### Calculated band gap and formation energy of crystals of space group Pnma that contain phosphorus

Calculations with PBEsol in Quantum ESPRESSO 7.5 have now been completed for 8 crystals of space group Pnma that contain phosphorus, and the table presents the resulting band gap and formation energy. The column for mean atomic mass requires no calculation, since it is determined by the formula.

```
crystal  mean atomic mass (u)  band gap (eV)  formation energy (eV/atom)
FeMoP                   60.92            0.0                     -0.7205
CrP                     41.48            0.0                     -0.6488
LiHgPO4                 43.21            1.5                     -1.8075
NbPO5                   29.12            2.4                     -2.5799
LiCdPO4                 30.62            3.3                     -2.1086
GaPO4                   27.45            3.8                     -2.1573
LiZnPO4                 23.90            4.2                     -2.1795
LiMgPO4                 18.03            5.6                     -2.6371
```

In the series LiZnPO4 4.2 eV, LiCdPO4 3.3 eV, LiHgPO4 1.5 eV, only one element changes, moving down a single group of the periodic table, and the band gap falls at each step. A larger band gap is, for the most part, accompanied by a lower mean atomic mass. This does not hold for LiHgPO4 and CrP. The band gap is 1.5 eV for LiHgPO4 and 0.0 eV for CrP, while the mean atomic mass is 43.21 u and 41.48 u, so the mean atomic mass of LiHgPO4 is higher.